Density, formation energy and lattice parameter a of crystals of space group P4/mmm that contain selenium

Below are 6 crystals of space group P4/mmm that contain selenium with their density, formation energy and lattice parameter a, calculated with LDA using the unnamed plane-wave code.

| crystal | density (g/cm³) | formation energy (eV/atom) | a (Å) |
|---|---|---|---|
| GeSnPb2Se4 | 7.446 | -0.38 | 5.9019 |
| Ge2SnPbSe4 | 6.779 | -0.30 | 5.7773 |
| Mg4Bi2Se | 5.223 | -0.26 | 5.7677 |
| Mg4Sb2Se | 3.891 | -0.36 | 5.6730 |
| Mg4As2Se | 3.534 | -0.53 | 5.3800 |
| Mg4P2Se | 2.744 | -0.54 | 5.2725 |

Sorted by lattice parameter a or by density, the crystals come out in exactly the same order. The lattice parameter a is largest for GeSnPb2Se4 (5.9019 Å) and smallest for Mg4P2Se (5.2725 Å). Going down the group, the lattice parameter a rises at each step: Mg4P2Se 5.2725 Å, Mg4As2Se 5.3800 Å, Mg4Sb2Se 5.6730 Å, Mg4Bi2Se 5.7677 Å.